**Effective electron mass and band gap across crystals of four elements**

Here are 9 crystals of four elements with their effective electron mass and band gap. The values come from PBE calculations run in SIESTA 5.4.2. For the geometries, I used structures that had already been relaxed with PBEsol, a different method. The mean atomic mass column comes straight from the formula, not from the calculations.

| crystal | structure | electron mass (mₑ) | band gap (eV) | mean atomic mass (u) |
|---|---|---|---|---|
| Y3Sc3InN7 | R3m | 0.3 | 0.302 | 43.9 |
| RbMg4ScAs4 | P2/m | 0.4 | 0.432 | 52.7 |
| Al2Ga2SbAs3 | C2 | 0.1 | 0.935 | 67.5 |
| Sc2AlGaN4 | P2/m | 0.4 | 0.950 | 30.3 |
| ZrSn2PbO8 | Cmm2 | 0.3 | 0.970 | 55.3 |
| CsKMnH6 | F-43m | 3.1 | 2.582 | 25.9 |
| KLiNb2O6 | R3 | 1.0 | 2.666 | 32.8 |
| Mg2Al3InO8 | R-3m | 0.4 | 3.567 | 26.6 |
| ScAlSi2O7 | C2 | 2.0 | 4.673 | 21.8 |

The effective electron mass and the mean atomic mass tend to move in opposite directions here. Where the effective electron mass is larger, the mean atomic mass is usually lower. It doesn't hold for KLiNb2O6 and Mg2Al3InO8. With 1.0 mₑ against 0.4 mₑ, KLiNb2O6 has the larger effective electron mass of the two, yet its mean atomic mass (32.8 u) is higher than that of Mg2Al3InO8 (26.6 u). The effective electron mass ranges from 0.1 mₑ for Al2Ga2SbAs3 up to 3.1 mₑ for CsKMnH6.